## Minimum direct gaps of crystals of three elements

The minimum direct gaps shown here for 10 crystals of three elements were obtained by calculation, with PBE+D3(BJ) as the method and Quantum ESPRESSO as the program. The crystal structures were relaxed beforehand with PBE. The mean atomic mass is not a calculated result. It follows directly from the formula.

| crystal | mean atomic mass (u) | minimum direct gap (eV) |
|---|---|---|
| NaHO (P2_1/m) | 13.3 | 2.88 |
| MgSiN2 (R-3m) | 20.1 | 5.02 |
| SiGeO4 (P-42_1m) | 27.5 | 2.67 |
| Mg5Zn3O8 (R3m) | 27.9 | 1.87 |
| AlGa2N3 (Cc) | 34.7 | 2.32 |
| SrSnO3 (cubic perovskite) | 50.9 | 1.77 |
| Zn4TeS3 (Cm) | 60.7 | 0.80 |
| La2CdS4 (spinel) | 74.1 | 1.15 |
| GaAlSb2 (Pmc2_1) | 85.1 | 0.35 |
| Cu5AgI6 (Pm) | 98.9 | 1.03 |

No crystal in the table exceeds MgSiN2 in minimum direct gap, which reaches 5.02 eV there, and none falls below GaAlSb2, at 0.35 eV. There is an inverse tendency here: a larger minimum direct gap usually comes with a lower mean atomic mass. MgSiN2 does not fit this tendency: its minimum direct gap is larger than that of NaHO (5.02 eV against 2.88 eV), yet its mean atomic mass is higher (20.1 u against 13.3 u).